Each of the 13 crystals of space group P4/mmm below appears with its mean nearest-neighbour distance and density. The values come from calculations with EAM in LAMMPS 22 Jul 2025.

<table>
<tr><th>crystal</th><th>mean nearest-neighbour distance (Å)</th><th>density (g/cm³)</th></tr>
<tr><td>MgAl</td><td>2.94</td><td>2.3</td></tr>
<tr><td>AlCu</td><td>2.64</td><td>5.2</td></tr>
<tr><td>AlNi6Cu</td><td>2.51</td><td>8.0</td></tr>
<tr><td>FeCo3</td><td>2.52</td><td>8.6</td></tr>
<tr><td>CoCu2Ag</td><td>2.57</td><td>9.1</td></tr>
<tr><td>Cu2AgPd</td><td>2.68</td><td>10.0</td></tr>
<tr><td>CoPd3</td><td>2.63</td><td>11.1</td></tr>
<tr><td>Co2Ni5Pt</td><td>2.49</td><td>11.2</td></tr>
<tr><td>WMo5</td><td>2.73</td><td>11.7</td></tr>
<tr><td>FeNi9Pt2</td><td>2.50</td><td>12.0</td></tr>
<tr><td>TaMo3</td><td>2.75</td><td>12.1</td></tr>
<tr><td>TiTaW2Mo4</td><td>2.76</td><td>12.5</td></tr>
<tr><td>Ta3Mo</td><td>2.82</td><td>15.3</td></tr>
</table>

Across the table, the mean nearest-neighbour distance and the density appear unrelated. The mean nearest-neighbour distance hardly separates AlCu from CoPd3, at 2.64 Å and 2.63 Å, while the density does, at 5.2 g/cm³ and 11.1 g/cm³.